For 19 crystals of three elements, we calculated the median optical transition energy and onset of strong absorption with mBJ, using VASP, and the results are collected in the table below. Before these calculations, the structures had been relaxed with HSE06. The mean atomic mass listed here is fixed by the formula and is therefore not an outcome of the calculations.

\begin{tabular}{lrrrr}
\hline
crystal & structure & median optical transition energy (eV) & mean atomic mass (u) & onset of absorption above 10 per μm (eV) \\
\hline
LaInO3 & cubic perovskite & 7.1 & 60 & 2.805 \\
HfGeO3 & cubic perovskite & 5.5 & 60 & 3.301 \\
Mg3ZnSe4 & P-43m & 7.1 & 57 & 4.383 \\
SrSnO3 & I4/mcm & 10.7 & 51 & 5.186 \\
GeSnO3 & cubic perovskite & 5.5 & 48 & 3.866 \\
TiSnO3 & P4mm & 6.6 & 43 & 2.806 \\
ZrGeO3 & cubic perovskite & 5.5 & 42 & 3.233 \\
BeGeP2 & I-42d & 5.3 & 36 & 3.291 \\
Mg5HgO6 & P-6m2 & 9.6 & 35 & 6.191 \\
Mg3ZnS4 & P-43m & 8.3 & 33 & 5.274 \\
B2AsP & P-4m2 & 6.5 & 32 & 4.087 \\
ZnSiN2 & Pna2\_1 & 10.5 & 30 & 5.927 \\
GeSiO3 & cubic perovskite & 7.1 & 30 & 4.137 \\
Mg5CdO6 & P-6m2 & 12.6 & 27 & 6.363 \\
GeCO4 & I-4 & 14.7 & 25 & 8.242 \\
Mg5ZnO6 & P-6m2 & 13.2 & 24 & 6.537 \\
MgSiO3 & R-3 & 15.8 & 20 & 8.984 \\
CaHF & P4/nmm & 11.7 & 20 & 6.542 \\
Mg3BN3 & P4/mmm & 8.9 & 18 & 4.410 \\
\hline
\end{tabular}

The values of the onset of strong absorption span from 2.805 eV, found for LaInO3, to 8.984 eV, found for MgSiO3. The median optical transition energy and the onset of strong absorption largely move together, so a higher median optical transition energy mostly comes with a higher onset of strong absorption. Compare LaInO3 with GeSnO3. The median optical transition energy is higher for LaInO3 (7.1 eV against 5.5 eV), but the onset of strong absorption of LaInO3 is lower (2.805 eV against 3.866 eV). The series Mg5ZnO6 6.537 eV, Mg5CdO6 6.363 eV, Mg5HgO6 6.191 eV differs only in one element, which descends its group, and the onset of strong absorption falls with each step. Of the entries, 7 crystals contain magnesium, and their mean onset of strong absorption is 6.020 eV, whereas the remaining crystals average 4.452 eV.